## Crystals of space group P3m1: maximum zone-centre phonon frequency without LO shift, elastic constant C12, Poisson's ratio and elastic constant C11

The table lists the maximum zone-centre phonon frequency without LO shift, elastic constant C12, Poisson's ratio and elastic constant C11 of 11 crystals of space group P3m1, as calculated with PET-OMat-S in UPET.

```
crystal      max. phonon at Γ, no LO shift (cm⁻¹)  C12 (GPa)  Poisson's ratio  C11 (GPa)
ZrCr3CN3                                    730.9       95.4             0.24      376.4
Co5Ni3SiGe3                                 338.1      223.7             0.41      279.3
Ga3InN4                                     681.7       89.3             0.25      265.0
MnCoPt2                                     254.5      155.1             0.38      250.5
CuAgRh                                      218.8      112.8             0.34      249.4
ZnSnN2                                      594.3       93.0             0.28      228.2
Si4GeC                                      723.0       51.7             0.25      152.8
Ga2BSbAs2                                   584.1       36.3             0.23      134.1
In3AsPN                                     470.5       42.5             0.31       96.8
Zn2CdHgS4                                   314.6       43.5             0.33       85.0
Zn3Cd5SeS7                                  310.1       42.0             0.33       79.9
```

The Poisson's ratio mostly decreases as the maximum zone-centre phonon frequency without LO shift increases. An exception is Si4GeC: its maximum zone-centre phonon frequency without LO shift is higher than that of Ga2BSbAs2 (723.0 cm⁻¹ against 584.1 cm⁻¹), yet its Poisson's ratio is higher (0.25 against 0.23).